### Calculated density and shear modulus for a set of crystals of space group I-4m2 that contain nitrogen

The following table presents the density and shear modulus of 10 crystals of space group I-4m2 that contain nitrogen, as calculated with PBEsol using VASP.

```
crystal    density (g/cm³)  shear modulus (GPa)
ZrHf2TiN4             10.4               172.85
GaB2PN2                4.4               164.62
AlGa2N3                5.2               110.06
AlIn2N3                6.1                68.25
GaIn2N3                6.7                64.95
Al2GaAs2N              4.5                48.46
Al2InAsN2              4.8                48.36
YGa2N3                 5.6                34.34
In3P2N                 5.4                34.30
AlIn2As2N              5.4                33.67
```

In the present set, the density offers no clear indication of the shear modulus.